Crystals of three elements compared by density, elastic constant C11 and transverse speed of sound

Calculations with MACE-MPA-0, run in MACE, supplied the density, elastic constant C11 and transverse speed of sound of the 11 crystals of three elements collected in the table below. The mean atomic mass does not come from the calculations at all but simply from the composition in the formula.

```
crystal	structure	density (g/cm³)	C11 (GPa)	mean atomic mass (u)	transverse speed of sound (km/s)
LiMg2Zn	Heusler	2.8	47	30	2.896
Ca4Te3Se	Pm-3m	4.1	84	78	2.544
Sr6GaN5	P6_3/mcm	4.3	108	55	2.487
Sc4InN5	I4/m	5.2	356	36	5.184
SiGe5N8	I-4	5.2	269	36	4.273
Sn2As2O7	Fd-3m	6.0	294	45	3.496
ZrCr4N5	R-3m	6.5	320	37	3.563
MnAl2Mo3	P4mm	7.5	281	66	3.112
FeNi4Pd	P-3m1	9.1	317	66	2.941
ZrPtGe2	P4/nmm	10.1	230	108	2.704
InAgPt2	P4/mmm	14.9	205	153	1.826
```

As a rule, crystals with a higher transverse speed of sound here also have a higher elastic constant C11, though the pattern is not without exceptions. The trend does not always hold. LiMg2Zn has a higher transverse speed of sound than InAgPt2 (2.896 km/s against 1.826 km/s), yet its elastic constant C11 is lower: 47 GPa compared with 205 GPa. The highest elastic constant C11 in the table belongs to Sc4InN5, at 356 GPa, while LiMg2Zn sits at the other end with 47 GPa. Close as LiMg2Zn and FeNi4Pd are in transverse speed of sound (2.896 km/s and 2.941 km/s), they stand well apart in elastic constant C11: 47 GPa for LiMg2Zn, 317 GPa for FeNi4Pd.